Defect formation energy, density of states near the Fermi level and maximum shift of a host atom in point defects in crystals that contain tantalum

Listed below are 10 point defects in crystals that contain tantalum with their defect formation energy, density of states near the Fermi level and maximum shift of a host atom, as computed with PBEsol in the unnamed plane-wave code.

| crystal | crystal structure | defect | defect formation energy (eV) | DOS within 0.4 eV of the Fermi level (states/eV per atom) | max. shift of a host atom (Å) |
|---|---|---|---|---|---|
| Ta4N5 | I4/m | N interstitial, cell of 37 atoms | 4.4 | 0.17 | 0.7 |
| TaAgS3 | Cmcm | Ta vacancy, cell of 29 atoms | 5.7 | 0.32 | 0.5 |
| Ta3W2 | Fmmm | O interstitial, cell of 36 atoms | -3.3 | 0.71 | 0.4 |
| Ti3TaSi8 | Cm | Si vacancy (site 1 of 6), cell of 23 atoms | 0.6 | 0.29 | 0.3 |
| TaB | rock salt | O interstitial, cell of 33 atoms | 1.3 | 0.21 | 0.2 |
| ZrTaC2 | R-3m | Zr vacancy, cell of 27 atoms | 6.6 | 0.23 | 0.1 |
| TaVC2 | P4/mmm | V-on-Ta antisite, cell of 32 atoms | 0.3 | 0.49 | 0.1 |
| HfTa4C5 | R-3m | C vacancy (site 1 of 3), cell of 39 atoms | 1.2 | 0.31 | 0.1 |
| Hf2Ta3C5 | R-3m | Ta-on-Hf antisite, cell of 30 atoms | 0.8 | 0.27 | 0.0 |
| TaWC | P3m1 | Ta-on-W antisite, cell of 27 atoms | -0.8 | 0.34 | 0.0 |

- The density of states near the Fermi level is highest for the O interstitial in Ta3W2, at 0.71 states/eV per atom, and lowest for the N interstitial in Ta4N5, at 0.17 states/eV per atom.
- Crystals with a higher density of states near the Fermi level generally have a lower defect formation energy.
- Although the Ta vacancy in TaAgS3 has a higher density of states near the Fermi level than the Ta-on-Hf antisite in Hf2Ta3C5 (0.32 states/eV per atom and 0.27 states/eV per atom), its defect formation energy of 5.7 eV is higher than the 0.8 eV of the Ta-on-Hf antisite in Hf2Ta3C5.

The pure elements serve as the reference for exchanged atoms in the defect energies, all defects being neutral.